Calculated values of the degree of spin polarisation near the Fermi level, maximum atomic spin moment and density of states near the Fermi level for 8 crystals that contain arsenic are collected in the table. The calculations used LDA in GPAW 26.7.0. Before these calculations, the structures had been relaxed with another method, PBE. Mean atomic masses come straight from the formula, not from the calculations.

```
crystal                degree of spin polarisation (%)  max. spin moment of an atom (μB)  mean atomic mass (u)  DOS within 0.2 eV of the Fermi level (states/eV per atom)
MnPtAs (half-Heusler)                               84                             3.663                 108.3                                                      0.282
FeBiAsS (P4/nmm)                                    54                             1.753                  93.0                                                      0.692
Fe2CuAuAs2 (P-4m2)                                  54                             2.071                  87.0                                                      0.946
FeSbAsS (P4/nmm)                                    48                             1.702                  71.1                                                      0.755
Li2MnCoAs2 (P-4m2)                                  41                             1.751                  46.3                                                      0.734
KMoAsCl2 (P-6m2)                                    35                             1.032                  56.2                                                      0.303
CaCo2As2 (I4/mmm)                                   13                             0.597                  61.6                                                      0.647
Co2Cu2SbAs (P4mm)                                    8                             0.128                  73.6                                                      0.824
```

A larger maximum atomic spin moment mostly goes with a higher degree of spin polarisation near the Fermi level in this table. Against this tendency, Li2MnCoAs2 has a larger maximum atomic spin moment than FeSbAsS (1.751 μB against 1.702 μB) and still a lower degree of spin polarisation near the Fermi level (41 % against 48 %). Grouping the crystals helps here: the 3 that contain cobalt have a mean maximum atomic spin moment of 0.825 μB, the rest a mean of 2.044 μB. For the maximum atomic spin moment, the extremes are MnPtAs at 3.663 μB and Co2Cu2SbAs at 0.128 μB.